**Table of shear modulus and Poisson's ratio for crystals that contain sulfur**

The shear modulus and Poisson's ratio below were calculated for 8 crystals that contain sulfur with PBEsol, using Quantum ESPRESSO. The mean atomic mass is not a calculated result but follows from the formula.

| crystal | structure | shear modulus (GPa) | mean atomic mass (u) | Poisson's ratio |
|---|---|---|---|---|
| CdS | zinc blende | 17.5 | 72.23 | 0.369 |
| Ca3MgS4 | Pm-3m | 43.5 | 34.10 | 0.225 |
| ZnAg2SnS4 | I-42m | 18.7 | 66.01 | 0.373 |
| MgZnSeS | R3m | 21.9 | 50.18 | 0.337 |
| Hg4SeS3 | P-43m | 14.9 | 122.19 | 0.379 |
| BaAgSF | P4/nmm | 28.1 | 74.06 | 0.302 |
| GeSnSeS | R3m | 30.4 | 75.59 | 0.244 |
| MgCdHgS3 | P3m1 | 16.7 | 72.25 | 0.371 |

Hg4SeS3 has the highest Poisson's ratio in the table, 0.379, and Ca3MgS4 the lowest Poisson's ratio, 0.225. On the whole, the Poisson's ratio is lower where the shear modulus is higher. One exception is ZnAg2SnS4 compared with CdS: a higher shear modulus (18.7 GPa against 17.5 GPa), but a higher Poisson's ratio (0.373 against 0.369). Some of these crystals exist only on paper, and calculations like these cannot tell whether all of them can be made.